# Layer spacing, mean nearest-neighbour distance and minimum direct gap of sheets that contain tellurium

Calculated with PBEsol+D3 in SIESTA: layer spacing, mean nearest-neighbour distance and minimum direct gap of 6 sheets that contain tellurium.

```json
[
  {"crystal": "Bi2Sb2Te3Se3", "form": "2 layers", "layer spacing (Å)": 9.68, "mean nearest-neighbour distance (Å)": 2.914, "minimum direct gap (eV)": 0.509},
  {"crystal": "Bi2Te3", "form": "2 layers", "layer spacing (Å)": 9.97, "mean nearest-neighbour distance (Å)": 3.096, "minimum direct gap (eV)": 0.569},
  {"crystal": "GaInTe2", "form": "turned 180°, Te over a hollow", "layer spacing (Å)": 8.32, "mean nearest-neighbour distance (Å)": 2.681, "minimum direct gap (eV)": 0.842},
  {"crystal": "In2TeSe", "form": "2 layers", "layer spacing (Å)": 8.49, "mean nearest-neighbour distance (Å)": 2.737, "minimum direct gap (eV)": 0.921},
  {"crystal": "GaTe", "form": "3 layers", "layer spacing (Å)": 8.22, "mean nearest-neighbour distance (Å)": 2.549, "minimum direct gap (eV)": 0.987},
  {"crystal": "Ga2TeSe", "form": "2 layers", "layer spacing (Å)": 8.06, "mean nearest-neighbour distance (Å)": 2.500, "minimum direct gap (eV)": 1.002}
]
```

Of all entries, Bi2Te3 shows the largest layer spacing (9.97 Å) and Ga2TeSe the smallest (8.06 Å). Here the sequence by layer spacing matches the sequence by mean nearest-neighbour distance entry for entry. Split the table into the 3 crystals that contain gallium and the rest. The mean layer spacing is 8.20 Å in the first group and 9.38 Å in the second.